So far I have finished 10 crystals of space group C2/m that contain silicon. The table shows their lattice parameter a and band gap, all calculated with WC in SIESTA.

```json
[
  {"crystal": "Si3SnO8", "a (Å)": 8.5764, "band gap (eV)": 2.892},
  {"crystal": "SiGe3O8", "a (Å)": 8.7368, "band gap (eV)": 1.656},
  {"crystal": "SiSn3O8", "a (Å)": 9.1092, "band gap (eV)": 0.773},
  {"crystal": "Mg2SiGeO6", "a (Å)": 9.2995, "band gap (eV)": 3.174},
  {"crystal": "HfCoNiSi2", "a (Å)": 10.3329, "band gap (eV)": 0.000},
  {"crystal": "ZrHfCo2Ni2Si4", "a (Å)": 10.3617, "band gap (eV)": 0.000},
  {"crystal": "MgSiO3", "a (Å)": 10.6821, "band gap (eV)": 4.305},
  {"crystal": "Co4RuSi10", "a (Å)": 12.1594, "band gap (eV)": 0.000},
  {"crystal": "ZnSiO3", "a (Å)": 12.1605, "band gap (eV)": 2.918},
  {"crystal": "In4SiO8", "a (Å)": 13.0794, "band gap (eV)": 0.926}
]
```

As far as these results go, there is no clear link between band gap and lattice parameter a. Si3SnO8 and ZnSiO3 have nearly the same band gap (2.892 eV and 2.918 eV), yet their lattice parameter a differs clearly, at 8.5764 Å against 12.1605 Å.